On the maximum gap near the Fermi level and maximum atomic spin moment of lithium-doped crystals

For 8 lithium-doped crystals, the maximum gap near the Fermi level and maximum atomic spin moment were computed with VASP 6.6.1 using HSE06. The values are collected in the table below. The crystal structures had been relaxed beforehand with r2SCAN.

| crystal | crystal structure | defect | max. gap near the Fermi level (eV) | max. spin moment of an atom (μB) |
|---|---|---|---|---|
| GaFe2AgTe4 | I-42m | Li-doped, cell of 32 atoms | 1.642 | 3.5 |
| GeNi2O4 | spinel | Li-doped, cell of 28 atoms | 2.095 | 1.7 |
| Si3N4 | P6_3/m | Li-doped, cell of 42 atoms | 3.865 | 0.5 |
| SrTiO3 | I4/mcm | Li-doped, cell of 40 atoms | 2.717 | 0.3 |
| ZnAlGaO4 | Imma | Li-doped, cell of 28 atoms | 4.743 | 0.2 |
| ZnSiN2 | I-42d | Li-doped, cell of 32 atoms | 4.061 | 0.2 |
| Mg2Sn3O8 | P6_3mc | Li-doped, cell of 26 atoms | 3.355 | 0.1 |
| MgO2 | Pa-3 | Li-doped, cell of 48 atoms | 5.652 | 0.1 |

The maximum gap near the Fermi level ranges from 1.642 eV for Li-doped GaFe2AgTe4 to 5.652 eV for Li-doped MgO2. Crystals with a larger maximum gap near the Fermi level tend to have a smaller maximum atomic spin moment. A comparison of Li-doped ZnAlGaO4 with Li-doped Mg2Sn3O8 runs the other way. With 4.743 eV against 3.355 eV, the maximum gap near the Fermi level of Li-doped ZnAlGaO4 is larger, while its maximum atomic spin moment, 0.2 μB against 0.1 μB, is larger.